# A worked example: density of states near the Fermi level and Fermi velocity in crystals that contain copper

We calculated the density of states near the Fermi level and Fermi velocity of 8 crystals that contain copper with r2SCAN+D3(BJ), running the calculations in VASP 6.6.1. The table gathers the results. Before these calculations, the crystal structures had been relaxed with a different method, PBE. The mean atomic mass in the table is not a result of the calculations. It follows directly from the chemical formula.

<table>
<tr><th>crystal</th><th>DOS within 0.2 eV of the Fermi level (states/eV per atom)</th><th>mean Fermi velocity (×10⁵ m/s)</th><th>mean atomic mass (u)</th></tr>
<tr><td>CdCuS2 (P-4m2)</td><td>0.80</td><td>2.915</td><td>60</td></tr>
<tr><td>CuO (P4_2/mmc)</td><td>0.55</td><td>2.961</td><td>40</td></tr>
<tr><td>ZnCuSe2 (R3m)</td><td>0.51</td><td>4.276</td><td>72</td></tr>
<tr><td>ZnCuSeS (P3m1)</td><td>0.48</td><td>3.907</td><td>60</td></tr>
<tr><td>InCu (P3m1)</td><td>0.37</td><td>9.157</td><td>89</td></tr>
<tr><td>InCu (R-3m)</td><td>0.36</td><td>12.426</td><td>89</td></tr>
<tr><td>AlCu (R-3m)</td><td>0.31</td><td>9.635</td><td>45</td></tr>
<tr><td>Zn2CuAu (Heusler)</td><td>0.23</td><td>14.227</td><td>98</td></tr>
</table>

Of all the crystals listed, CdCuS2 has the highest density of states near the Fermi level and Zn2CuAu the lowest density of states near the Fermi level, with 0.80 states/eV per atom and 0.23 states/eV per atom. Sort the rows by density of states near the Fermi level and the Fermi velocity mostly drops as you go, so a higher density of states near the Fermi level usually means a lower Fermi velocity. ZnCuSe2 and ZnCuSeS run against this tendency. ZnCuSe2 has the higher density of states near the Fermi level of the two (0.51 states/eV per atom and 0.48 states/eV per atom), while its Fermi velocity is higher (4.276 ×10⁵ m/s and 3.907 ×10⁵ m/s).